Calculated substitution energy and density of states near the Fermi level of point defects in crystals that contain ruthenium

Using CP2K, the substitution energy and density of states near the Fermi level of 8 point defects in crystals that contain ruthenium were calculated with PBEsol. The results are tabulated below.

| crystal | crystal structure | defect | substitution energy (eV) | DOS within 0.4 eV of the Fermi level (states/eV per atom) |
|---|---|---|---|---|
| NiRuSi4 | P4/mmm | Pd-doped, cell of 24 atoms | -0.068 | 0.3 |
| Al4CuRu | R-3m | Cd-doped, cell of 24 atoms | 0.906 | 0.4 |
| NiRuSi2 | P4/mmm | Pd-doped, cell of 32 atoms | 1.153 | 0.4 |
| Ti2Al2RhRu3 | P4/mmm | Au-doped, cell of 32 atoms | 0.969 | 0.5 |
| IrRuO4 | Cmmm | P-doped, −1.5% biaxial strain in the (100) plane, cell of 24 atoms | 3.091 | 0.5 |
| RuO2 | P4_2/mnm | Br-doped, cell of 24 atoms | 3.894 | 0.6 |
| Ru | hcp | Lu-doped, cell of 36 atoms | 0.802 | 0.8 |
| TaCo2Ru | P4/mmm | Pd-doped, cell of 32 atoms | -0.262 | 1.0 |

The density of states near the Fermi level ranges from 0.3 states/eV per atom for Pd-doped NiRuSi4 to 1.0 states/eV per atom for Pd-doped TaCo2Ru. The density of states near the Fermi level and the substitution energy do not appear to be related in any clear way here. Defect energies are given for neutral defects, with atoms exchanged with the pure elements.